## Table of density, mean nearest-neighbour distance and maximum zone-centre phonon frequency without LO shift: crystals that contain mercury

The table lists the density, mean nearest-neighbour distance and maximum zone-centre phonon frequency without LO shift of 11 crystals that contain mercury, calculated with PBE in Quantum ESPRESSO. Unlike the other columns, the mean atomic mass follows directly from the formula.

<table>
<tr><th>crystal</th><th>density (g/cm³)</th><th>mean nearest-neighbour distance (Å)</th><th>max. phonon at Γ, no LO shift (cm⁻¹)</th><th>mean atomic mass (u)</th></tr>
<tr><td>Al2HgS4 (spinel)</td><td>4.5</td><td>2.462</td><td>415.0</td><td>54.68</td></tr>
<tr><td>TaHgO3 (cubic perovskite)</td><td>10.8</td><td>2.187</td><td>454.5</td><td>85.91</td></tr>
<tr><td>AgHgO (half-Heusler)</td><td>10.4</td><td>2.561</td><td>118.4</td><td>108.15</td></tr>
<tr><td>HgTe (zinc blende)</td><td>7.4</td><td>2.887</td><td>97.5</td><td>164.09</td></tr>
<tr><td>LaHg2 (P6/mmm)</td><td>11.1</td><td>3.108</td><td>109.4</td><td>180.03</td></tr>
<tr><td>CdHg2 (P6/mmm)</td><td>10.9</td><td>3.108</td><td>63.9</td><td>171.20</td></tr>
<tr><td>K4HgP2 (R-3m)</td><td>2.7</td><td>2.932</td><td>312.6</td><td>59.85</td></tr>
<tr><td>HgPbS2 (P3m1)</td><td>6.2</td><td>2.663</td><td>246.2</td><td>117.98</td></tr>
<tr><td>KHgSb (P6_3/mmc)</td><td>5.6</td><td>3.165</td><td>120.2</td><td>120.48</td></tr>
<tr><td>MgHgF4 (Cmmm)</td><td>5.8</td><td>2.079</td><td>452.3</td><td>50.15</td></tr>
<tr><td>InHg (R-3m)</td><td>9.6</td><td>3.147</td><td>108.5</td><td>157.70</td></tr>
</table>

Of all entries, KHgSb reaches the largest mean nearest-neighbour distance (3.165 Å) and MgHgF4 the smallest (2.079 Å). Where the mean atomic mass is higher, the mean nearest-neighbour distance is usually larger too. Compare LaHg2 with KHgSb: the mean atomic mass is 180.03 u against 120.48 u, while the mean nearest-neighbour distance is 3.108 Å against 3.165 Å, so LaHg2 has the smaller mean nearest-neighbour distance despite the higher mean atomic mass.